Calculated values of the band gap and ionisation energy are reported here for 15 single layers. All calculations were carried out in VASP at the LAK level. The structures used here had been relaxed beforehand with r2SCAN.

| crystal | band gap (eV) | ionisation energy (eV) |
|---|---|---|
| MgAl2H8 | 5.4 | 8.238 |
| Ge3Sb2O9 | 4.8 | 6.652 |
| ZrMo2O8 | 3.8 | 9.208 |
| In4Te2SeS | 1.9 | 5.896 |
| CrClO | 1.9 | 6.748 |
| CrPS4 | 1.7 | 6.298 |
| Mo2TeS3 | 1.6 | 5.577 |
| Mo2TeSe2S | 1.5 | 5.380 |
| Mo2TeSe3 | 1.5 | 5.282 |
| PbBi2Te4 | 1.4 | 5.529 |
| Pb3Bi2Sb4Te12 | 1.2 | 5.199 |
| Cr2AsPS8 | 1.1 | 6.377 |
| PbSb2Te4 | 1.0 | 5.093 |
| CrAsS4 | 1.0 | 6.437 |
| BiAs5Te7Se2 | 0.6 | 5.024 |

Where the band gap is larger, the ionisation energy is mostly higher too. This tendency is not followed by Mo2TeSe2S and CrAsS4. Although Mo2TeSe2S has the larger band gap (1.5 eV, compared with 1.0 eV for CrAsS4), its ionisation energy of 5.380 eV is lower than the 6.437 eV of CrAsS4.

For the 3 entries that contain oxygen, the mean band gap comes to 3.5 eV. The other entries give a mean of 1.7 eV. The smallest band gap was calculated for BiAs5Te7Se2 and the largest for MgAl2H8, with values of 0.6 eV and 5.4 eV respectively.